Table of bulk modulus, density, linear thermal expansion coefficient at 300 K and Young's modulus for crystals of space group C2/m

This table covers 12 crystals of space group C2/m. For each it gives bulk modulus, density, linear thermal expansion coefficient at 300 K and Young's modulus, as calculated with PET-OMAD-S using UPET 0.3.1.

| crystal | bulk modulus (GPa) | density (g/cm³) | linear thermal expansion at 300 K (×10⁻⁶/K) | Young's modulus (GPa) |
|---|---|---|---|---|
| Al2InCu3O6 | 161.0 | 5.70 | 6.5 | 166.2 |
| AlNi | 152.9 | 5.95 | 11.9 | 183.2 |
| Ga2InCu3O6 | 150.7 | 6.36 | 6.4 | 142.6 |
| NbP2 | 145.8 | 5.48 | 5.2 | 221.8 |
| GaIn2Cu3O6 | 141.5 | 6.40 | 6.2 | 123.4 |
| NbAs2 | 123.5 | 7.56 | 8.2 | 185.6 |
| NbSb2 | 100.4 | 8.39 | 7.8 | 161.2 |
| Mg3As2 | 54.1 | 3.53 | 17.8 | 64.0 |
| Na3Sc2InS6 | 51.0 | 3.21 | 17.2 | 78.4 |
| Na3ScIn2S6 | 49.9 | 3.63 | 19.4 | 75.0 |
| BaSrCd4As4 | 49.2 | 6.24 | 15.6 | 69.4 |
| BaSr3Li4P4 | 43.0 | 3.42 | 12.9 | 77.5 |

The linear thermal expansion coefficient at 300 K ranges from 5.2 ×10⁻⁶/K for NbP2 to 19.4 ×10⁻⁶/K for Na3ScIn2S6. Crystals with a higher Young's modulus mostly have a smaller linear thermal expansion coefficient at 300 K. An exception is AlNi. It has a higher Young's modulus than GaIn2Cu3O6 (183.2 GPa and 123.4 GPa), yet a larger linear thermal expansion coefficient at 300 K (11.9 ×10⁻⁶/K and 6.2 ×10⁻⁶/K). The mean linear thermal expansion coefficient at 300 K is 6.4 ×10⁻⁶/K for the 3 crystals that contain oxygen and 12.9 ×10⁻⁶/K for the rest. The series NbP2 5.2 ×10⁻⁶/K, NbAs2 8.2 ×10⁻⁶/K, NbSb2 7.8 ×10⁻⁶/K changes one element down a group. The linear thermal expansion coefficient at 300 K neither rises nor falls all the way.